Crystals of space group P4/mmm that contain nitrogen and their calculated lattice parameter a and density

This entry collects the lattice parameter a and density of 11 crystals of space group P4/mmm that contain nitrogen. The values are results of LDA calculations performed with Quantum ESPRESSO 7.5. The mean atomic mass is not a result of the calculations. It follows directly from the chemical formula. With LDA, volumes tend to come out slightly too small. The densities are correspondingly somewhat too high. Some of these crystals exist only on paper, and calculations of this type do not indicate whether all of them can be produced.

```
crystal,a (Å),mean atomic mass (u),density (g/cm³)
Mg3BN3,3.05,18.0,2.889
TiCrCN,2.94,31.5,5.946
YSc2N3,3.24,36.8,5.094
Mn2CrAlN,3.72,40.6,6.574
TiMoCN,3.01,42.5,7.359
Nb2CN,3.10,53.0,8.311
ZrMoN2,3.10,53.8,8.415
Mn6NiIrN2,3.66,60.9,10.336
Mn6NiPtN2,3.66,61.1,10.336
TiTaCN,3.04,63.7,10.611
NbPbNO2,3.97,69.2,8.885
```

A tendency is apparent: the density is mostly higher in those crystals where the mean atomic mass is higher. The tendency does not hold for NbPbNO2 and Mn6NiIrN2. With a mean atomic mass of 69.2 u, NbPbNO2 lies above Mn6NiIrN2 at 60.9 u, yet the density of NbPbNO2 is lower, with 8.885 g/cm³ against 10.336 g/cm³. That NbPbNO2 is less dense than Mn6NiIrN2 is explained by the volume per atom. The value for NbPbNO2 is 12.937 Å³ and that for Mn6NiIrN2 is 9.777 Å³, which more than compensates for the heavier atoms of NbPbNO2. The density ranges from 2.889 g/cm³ for Mg3BN3 to 10.611 g/cm³ for TiTaCN.